Table of minimum direct gap and effective electron mass for crystals that contain tin

Calculated minimum direct gap and effective electron mass (method r2SCAN+rVV10, code VASP) are tabulated for 11 crystals that contain tin. Before these calculations, all structures were relaxed with r2SCAN.

| crystal | structure | minimum direct gap (eV) | electron mass (mₑ) |
|---|---|---|---|
| GeSnTeSe | R3m | 0.5 | 0.255 |
| KLaSn2O6 | I-42m | 2.4 | 0.334 |
| CsSnI2Br | P4/mmm | 0.4 | 0.086 |
| SnPbO3 | cubic perovskite | 3.2 | 0.263 |
| ZrSiSn2O6 | Amm2 | 2.3 | 0.338 |
| HfSnO4 | P-42_1m | 3.3 | 0.418 |
| Ba3Ti2SnO9 | Cmmm | 2.8 | 2.174 |
| Si2Ge3Sn | Cc | 0.8 | 0.266 |
| Ge5SnN8 | R-3m | 1.8 | 0.191 |
| Si2SnN4 | Imma | 2.3 | 0.366 |
| ZrHfSnO6 | P3m1 | 3.6 | 0.737 |

In the table, CsSnI2Br has the smallest effective electron mass, 0.086 mₑ, and Ba3Ti2SnO9 the largest, 2.174 mₑ. The effective electron mass follows the minimum direct gap in most cases: a larger minimum direct gap, a larger effective electron mass. The trend does not hold for SnPbO3 compared with Si2SnN4. With a minimum direct gap of 3.2 eV against 2.3 eV, SnPbO3 still has the smaller effective electron mass, 0.263 mₑ against 0.366 mₑ.